The effective electron mass and minimum direct gap of 8 crystals of two elements were calculated with revPBE in FLEUR MaX-R8.1 and are tabulated below. All structures are those obtained by prior relaxation with PBE.

```
crystal    structure  electron mass (mₑ)  minimum direct gap (eV)
AlN         wurtzite                 0.3                     4.02
ZnS      zinc blende                 0.2                     2.14
TlF      zinc blende                 0.6                     3.32
SrF2        fluorite                 0.5                     7.18
CaF2        fluorite                 0.6                     7.67
HfO2        fluorite                 0.9                     3.85
MgF2        fluorite                 0.5                     7.01
BaF2        fluorite                 0.5                     7.02
```

The minimum direct gap ranges from 2.14 eV for ZnS to 7.67 eV for CaF2. No consistent connection between effective electron mass and minimum direct gap appears in the table.